Calculations with PBEsol in GPAW 26.7.0 gave the band gap and mean nearest-neighbour distance of 10 films that contain cadmium, which are listed in the table.

```json
[
  {"crystal": "CdS(110)", "crystal structure": "zinc blende", "film": "12.4 Å", "band gap (eV)": 1.5, "mean nearest-neighbour distance (Å)": 2.478},
  {"crystal": "CdSnPbTe3(11-20)", "crystal structure": "P3m1", "film": "8.8 Å", "band gap (eV)": 0.4, "mean nearest-neighbour distance (Å)": 2.900},
  {"crystal": "CdSnAs2(11-20)", "crystal structure": "R-3m", "film": "7.9 Å", "band gap (eV)": 0.0, "mean nearest-neighbour distance (Å)": 2.706},
  {"crystal": "MgCd2(0001)", "crystal structure": "–", "film": "7 Å, Cd at the surface", "band gap (eV)": 0.0, "mean nearest-neighbour distance (Å)": 2.960},
  {"crystal": "Cd2TeSe(110)", "crystal structure": "–", "film": "9 Å, Te at the surface", "band gap (eV)": 1.2, "mean nearest-neighbour distance (Å)": 2.627},
  {"crystal": "SrCaCdPt2(010)", "crystal structure": "Imm2", "film": "11.7 Å", "band gap (eV)": 0.0, "mean nearest-neighbour distance (Å)": 2.772},
  {"crystal": "ZnCdTe2(11-20)", "crystal structure": "R3m", "film": "6.6 Å", "band gap (eV)": 1.5, "mean nearest-neighbour distance (Å)": 2.636},
  {"crystal": "Cd2PCl(11-20)", "crystal structure": "R3m", "film": "6.5 Å", "band gap (eV)": 1.5, "mean nearest-neighbour distance (Å)": 2.446},
  {"crystal": "MnZnCdTe3(010)", "crystal structure": "Imm2", "film": "6.6 Å", "band gap (eV)": 0.1, "mean nearest-neighbour distance (Å)": 2.654},
  {"crystal": "Cd3Se2S(001)", "crystal structure": "Immm", "film": "11.8 Å", "band gap (eV)": 0.0, "mean nearest-neighbour distance (Å)": 2.672}
]
```

Of all entries, MgCd2(0001) had the largest mean nearest-neighbour distance, at 2.960 Å, and Cd2PCl(11-20) the smallest, at 2.446 Å. Where the mean nearest-neighbour distance was larger, the band gap was mostly smaller.

Not every pair followed it. CdSnPbTe3(11-20) had a larger mean nearest-neighbour distance than Cd3Se2S(001) (2.900 Å against 2.672 Å), but a band gap of 0.4 eV, which was larger than the 0.0 eV of Cd3Se2S(001). Although ZnCdTe2(11-20) and MnZnCdTe3(010) were close in mean nearest-neighbour distance, at 2.636 Å and 2.654 Å, their band gaps of 1.5 eV and 0.1 eV were clearly apart.